Listed below are 16 crystals that contain tungsten together with their formation energies, as obtained from calculations with PBE in GPAW. The mean atomic mass is obtained from the formula of each compound and is therefore not an outcome of the calculations.

| crystal | mean atomic mass (u) | formation energy (eV/atom) |
|---|---|---|
| KSrLaWO6 (F-43m) | 55 | -2.6029 |
| HfWO4 (P4/mmm) | 71 | -2.3484 |
| Na3W5 (R32) | 124 | 1.4025 |
| Ta5WN6 (P-31m) | 98 | -0.8089 |
| Cu5W (P6_322) | 84 | 0.3422 |
| W5Mo3N8 (Cm) | 82 | -0.2875 |
| W2Mo3N5 (P-6m2) | 73 | -0.2310 |
| Ni4W (I4/m) | 84 | -0.1142 |
| CrCo2WO8 (P2) | 40 | -1.5366 |
| W2SO9 (Cmmm) | 45 | -1.3900 |
| WO3 (R-3c) | 58 | -2.1260 |
| Ta3WSi8 (Immm) | 79 | -0.3863 |
| WMo (P2_1/m) | 140 | -0.0006 |
| WSiGe (Amm2) | 95 | -0.1061 |
| ZrTa4WC6 (P3m1) | 89 | -0.5763 |
| Ba2WMoO8 (I-4) | 57 | -2.6163 |

The formation energy ranges from -2.6163 eV/atom for Ba2WMoO8 to 1.4025 eV/atom for Na3W5. Crystals with a higher formation energy tend to have a higher mean atomic mass as well, although the relation is not strict. Against this tendency, W2Mo3N5 has a higher formation energy than Ta5WN6 (-0.2310 eV/atom and -0.8089 eV/atom) but a lower mean atomic mass (73 u and 98 u). Another case of this kind concerns CrCo2WO8 and Ba2WMoO8. The formation energy of CrCo2WO8, at -1.5366 eV/atom, is higher than the -2.6163 eV/atom found for Ba2WMoO8. Nevertheless, its mean atomic mass is lower, with 40 u compared with 57 u.

Not all of these crystals need exist in practice. Calculations of this kind cannot show whether they can be made, and some exist only on paper.